Calculated lattice parameter c, density, volume per atom and minimum direct gap for crystals of space group Pmc2_1 that contain phosphorus

Each row of the table is one of 8 crystals of space group Pmc2_1 that contain phosphorus, and the columns give the lattice parameter c, density, volume per atom and minimum direct gap. All values come from calculations with PBEsol, run in VASP 6.6.1.

<table>
<tr><th>crystal</th><th>c (Å)</th><th>density (g/cm³)</th><th>volume per atom (Å³)</th><th>minimum direct gap (eV)</th></tr>
<tr><td>AlInP2</td><td>6.575</td><td>3.72</td><td>22.741</td><td>1.592</td></tr>
<tr><td>Al2AsP</td><td>6.460</td><td>3.07</td><td>21.645</td><td>1.668</td></tr>
<tr><td>AlGaAsP</td><td>6.451</td><td>3.91</td><td>21.493</td><td>1.204</td></tr>
<tr><td>GaAlP2</td><td>6.332</td><td>3.25</td><td>20.294</td><td>1.503</td></tr>
<tr><td>Ga2PN</td><td>5.744</td><td>5.00</td><td>15.298</td><td>0.195</td></tr>
<tr><td>Al2PN</td><td>5.615</td><td>2.79</td><td>14.724</td><td>0.622</td></tr>
<tr><td>GaBPN</td><td>5.124</td><td>4.45</td><td>11.704</td><td>0.474</td></tr>
<tr><td>B2PN</td><td>4.765</td><td>3.22</td><td>8.577</td><td>0.841</td></tr>
</table>

Al2AsP has the largest minimum direct gap in this set, 1.668 eV, while Ga2PN has the smallest, 0.195 eV. As a general tendency, the minimum direct gap is larger where the volume per atom is larger.

Ga2PN and B2PN go against this tendency. The volume per atom of Ga2PN (15.298 Å³) is larger than that of B2PN (8.577 Å³), yet its minimum direct gap (0.195 eV) is smaller than the minimum direct gap of B2PN (0.841 eV). If the table is split into the 4 crystals that contain nitrogen and the rest, the mean minimum direct gap is 0.533 eV for the first group and 1.492 eV for the second. Consider B2PN 0.841 eV, Al2PN 0.622 eV, Ga2PN 0.195 eV. Here a single element moves down its group, and the minimum direct gap goes down with every step.